Calculations with PBE+D3 in GPAW supply the mean nearest-neighbour distance, band gap and density of 12 crystals that contain indium, and these values make up the table below. The mean atomic mass requires no calculation of the kind described above, since it is fixed by the formula.

\begin{tabular}{lrrrr}
\hline
crystal & mean nearest-neighbour distance (Å) & mean atomic mass (u) & band gap (eV) & density (g/cm³) \\
\hline
Ga3InSb4 (P-43m) & 2.7015 & 101 & 0.0 & 5.467 \\
In2SeS (P-3m1) & 2.5976 & 85 & 0.5 & 5.020 \\
Ga3InAs4 (P-43m) & 2.5114 & 78 & 0.0 & 5.225 \\
In4Se3S (P3m1) & 2.6307 & 91 & 0.4 & 5.211 \\
MgGa3InCdO8 (R3m) & 2.0426 & 42 & 1.8 & 5.881 \\
InAlN2 (P3m1) & 1.9596 & 42 & 0.9 & 5.411 \\
AlIn3N4 (P-43m) & 2.0144 & 53 & 0.5 & 6.235 \\
GaInAs2 (P-4m2) & 2.5373 & 84 & 0.0 & 5.333 \\
Ga3InN4 (P-43m) & 2.0135 & 48 & 0.9 & 6.142 \\
GaInSb2 (P-4m2) & 2.7282 & 107 & 0.0 & 5.511 \\
InSe (rock salt) & 2.9285 & 97 & 0.0 & 6.406 \\
Ga3InP4 (P-43m) & 2.4164 & 56 & 1.1 & 4.210 \\
\hline
\end{tabular}

Among these crystals, InSe has the largest mean nearest-neighbour distance and InAlN2 the smallest. A higher mean atomic mass is generally accompanied by a larger mean nearest-neighbour distance in this table. One exception is Ga3InN4. Its mean atomic mass of 48 u exceeds the 42 u of MgGa3InCdO8, while its mean nearest-neighbour distance, at 2.0135 Å, is smaller than that of MgGa3InCdO8, at 2.0426 Å.

With PBE+D3, calculated band gaps generally come out smaller than measured ones.